Calculated data: band gap on the k-point mesh, formation energy and maximum atomic spin moment of 8 crystals of space group Cmce. Method: PBE+U. Program: VASP 6.6.1. Gaps under 0.1 eV are given as zero.

| crystal | gap on the k-point mesh (eV) | formation energy (eV/atom) | max. spin moment of an atom (μB) |
|---|---|---|---|
| Sr2NiF6 | 4.13 | -3.553 | 1.84 |
| La2FeO4 | 2.51 | -3.135 | 3.67 |
| Mg2V2CoO8 | 2.52 | -2.486 | 2.70 |
| Mg4Fe2O7 | 2.47 | -2.333 | 4.18 |
| RbSrCrO3 | 1.75 | -2.269 | 2.81 |
| V2Mn2FeO8 | 2.40 | -2.202 | 4.57 |
| KBaCoO3 | 1.63 | -2.065 | 2.86 |
| Ba4GdAs2P2 | 0.00 | -1.101 | 6.92 |

Band gap on the k-point mesh and formation energy tend to move in opposite directions. Where the band gap on the k-point mesh is larger, the formation energy is mostly lower. An example that breaks the trend is Mg2V2CoO8, whose band gap on the k-point mesh of 2.52 eV is larger than the 2.51 eV of La2FeO4, but whose formation energy of -2.486 eV/atom is higher than the -3.135 eV/atom of La2FeO4. Formation energy ranges from -3.553 eV/atom for Sr2NiF6 to -1.101 eV/atom for Ba4GdAs2P2.

Not every crystal here is known to be makeable. Some are only hypothetical.